Calculated with HSE06 in the unnamed plane-wave code: change in volume per atom and density of states near the Fermi level of 12 point defects in crystals that contain molybdenum.

| crystal | crystal structure | defect | change in volume (%) | DOS within 0.4 eV of the Fermi level (states/eV per atom) |
|---|---|---|---|---|
| MoP2 | Cmc2_1 | Br-doped, cell of 36 atoms | 1.44 | 0.13 |
| MoSi2 | I4/mmm | Ta-doped, cell of 27 atoms | 0.98 | 0.14 |
| Al5Mo | P6_322 | Mn-doped, cell of 36 atoms | -1.13 | 0.17 |
| MoP | WC type | Pt-doped, cell of 36 atoms | 0.56 | 0.28 |
| BaMoO3 | cubic perovskite | 25% K | -1.99 | 0.29 |
| MoN | P6_3mc | Sc-doped, cell of 32 atoms | 0.76 | 0.33 |
| Nb2AlMo2C3 | P6_3/mmc | 25% W | 0.06 | 0.36 |
| Mo2C | P-31m | Si-doped, cell of 27 atoms | 3.37 | 0.44 |
| GaMo2C | P6_3/mmc | Sn-doped, cell of 32 atoms | 1.50 | 0.46 |
| Mo | bcc | 6.25% Sr | 3.19 | 0.50 |
| Nb4WMo3 | P4/mmm | Mn-doped, cell of 32 atoms | -0.73 | 0.57 |
| PtMo3 | Pm-3n | Au-doped, cell of 32 atoms | 0.33 | 0.77 |

No clear link between change in volume per atom and density of states near the Fermi level appears here. 0.77 states/eV per atom for Au-doped PtMo3 is the highest density of states near the Fermi level listed. The lowest is 0.13 states/eV per atom, for Br-doped MoP2.